This page collects the minimum direct gaps of 15 crystals of three elements, as calculated with PBE in GPAW with local orbitals. No calculation is needed for the mean atomic mass, which is fixed by the chemical formula.

| crystal | structure | minimum direct gap (eV) | mean atomic mass (u) |
|---|---|---|---|
| ZrTi2O6 | C222 | 3.59 | 31 |
| K2BrCl | P4/mmm | 4.50 | 48 |
| TiSiO4 | P2 | 3.73 | 23 |
| LiCuH2 | I-42d | 2.62 | 18 |
| Mg4SiGe | R-3m | 0.84 | 33 |
| Cs4PbI6 | R-3c | 3.47 | 136 |
| KYS2 | R-3m | 3.17 | 48 |
| GeSnO4 | P2_1/c | 0.52 | 43 |
| ZnSnO2 | Pm | 1.14 | 54 |
| WPbO4 | I4_1/a | 3.26 | 76 |
| TlAgSe | Pnma | 0.62 | 130 |
| GeSnO4 | I4_1md | 0.53 | 43 |
| LiBeP | P4/nmm | 1.76 | 16 |
| ZnSnO3 | Pnma | 0.94 | 46 |
| Si3Ge3N8 | Pm | 3.15 | 30 |

The minimum direct gap ranges from 0.52 eV for GeSnO4 (P2_1/c) up to 4.50 eV for K2BrCl. Set against each other, the mean atomic mass and the minimum direct gap of these crystals show no clear connection. Of the crystals in the table, 4 contain tin. Their mean minimum direct gap is 0.78 eV, while that of the others is 2.79 eV.